Formation energy and minimum direct gap in a set of crystals that contain lithium

Here I have collected formation energy and minimum direct gap for 10 crystals that contain lithium. All values were calculated with PBEsol, using ABINIT 10.8.3.

```
crystal           structure  formation energy (eV/atom)  minimum direct gap (eV)
LiAgH2                 R-3m                       -0.07                      0.2
BaLiH3     cubic perovskite                       -0.57                      2.4
Na2Li2TeO              R-3m                       -0.90                      0.6
K2LiBiI6              Fm-3m                       -1.15                      2.2
LiCr4SbO8             I-4m2                       -1.86                      1.2
LiCr4BiO8             I-4m2                       -1.86                      1.3
Li4YVO6                  C2                       -2.50                      1.9
LiTaO3                 Cmcm                       -2.60                      3.9
LiF             zinc blende                       -2.92                      7.6
LiF               rock salt                       -2.96                      9.0
```

- The minimum direct gap is largest for LiF (rock salt), with 9.0 eV, and smallest for LiAgH2, with 0.2 eV.
- There is a tendency for the minimum direct gap to go down as the formation energy goes up, with some exceptions.
- Compare BaLiH3 and LiCr4SbO8: formation energy -0.57 eV/atom and -1.86 eV/atom, minimum direct gap 2.4 eV and 1.2 eV. Here the crystal with the higher formation energy has the larger minimum direct gap, against the trend.